# Computed distance to the site's neighbours, gap between filled and empty levels and maximum atomic spin moment for a set of point defects in crystals that contain chlorine

For 12 point defects in crystals that contain chlorine, the distance to the site's neighbours, gap between filled and empty levels and maximum atomic spin moment were calculated with PBEsol in the unnamed code. The values are given below.

| crystal | crystal structure | defect | mean distance to neighbours (Å) | gap between filled and empty levels (eV) | max. spin moment of an atom (μB) |
|---|---|---|---|---|---|
| Rb3Cr2Cl9 | P6_3/mmc | Br-doped, cell of 28 atoms | 2.563 | 1.474 | 2.551 |
| CrClO | – | Sn-doped, sheet, cell of 24 atoms | 2.268 | 0.643 | 2.341 |
| KClO3 | P2_1/m | Te-doped, cell of 40 atoms | 1.843 | 0.573 | 0.224 |
| LiCl | Immm | Cd-doped, +1.5% biaxial strain in the (110) plane, cell of 54 atoms | 2.779 | 0.218 | 0.311 |
| K2PtCl4 | P4/mmm | Se-doped, cell of 28 atoms | 2.334 | 0.185 | 0.282 |
| CsNiCl3 | P6_3/mmc | 25% Cu | 2.440 | 0.119 | 1.451 |
| SrBiClO2 | Cmcm | 16.7% Se | 3.549 | 0.111 | 0.402 |
| Rb2SnCl6 | Fm-3m | Bi-doped, cell of 36 atoms | 2.591 | 0.064 | 0.129 |
| MnNiCl4 | – | 25% In, sheet | 2.519 | 0.024 | 4.279 |
| Cs6Cl4O | R-3c | S-doped, cell of 44 atoms | 3.511 | 0.000 | 0.222 |
| Ca2NCl | R-3m | Ge-doped, cell of 28 atoms | 2.741 | 0.000 | 0.285 |
| Rb2MnCl6 | Fm-3m | O-doped, cell of 36 atoms | 1.604 | 0.000 | 2.787 |

No tendency linking the distance to the site's neighbours to the gap between filled and empty levels can be made out from these values.